Computed maximum atomic spin moment and density of states near the Fermi level of films with (001) faces

All values in the table below are results of calculations with r2SCAN+rVV10 in VASP. They give the maximum atomic spin moment and density of states near the Fermi level of 12 films with (001) faces. The crystal structures had previously been relaxed with PBEsol.

```
crystal	crystal structure	film	max. spin moment of an atom (μB)	DOS within 0.2 eV of the Fermi level (states/eV per atom)
FeRu(001)	Fd-3m	5.5 Å	3.07	1.17
Cr5S4O6(001)	–	7 Å, S at the surface	2.78	0.28
Fe3RuSi4(001)	–	9 Å, Ru at the surface	1.62	0.62
VPt4Si2Ge(001)	–	7 Å, V at the surface	2.25	0.47
MnSi(001)	P2_13	8.9 Å	3.21	0.56
Fe4Co(001)	I4/mmm	21.1 Å	3.10	0.58
LaMnSi2(001)	Cmcm	8.0 Å	3.37	0.54
Fe3Ni2(001)	–	13 Å, Ni at the surface	2.88	0.75
Fe3NiPt(001)	–	13 Å, Pt at the surface	3.04	0.60
Cr5Se4O6(001)	–	7 Å, Se at the surface	2.78	0.41
GdP(001)	rock salt	17.0 Å	6.80	0.06
MnFe2Co2(001)	Immm	6.1 Å	3.05	0.97
```

No systematic dependence of the maximum atomic spin moment on the density of states near the Fermi level can be discerned among the crystals listed. With respect to the maximum atomic spin moment, the extremes are GdP(001) at 6.80 μB and Fe3RuSi4(001) at 1.62 μB.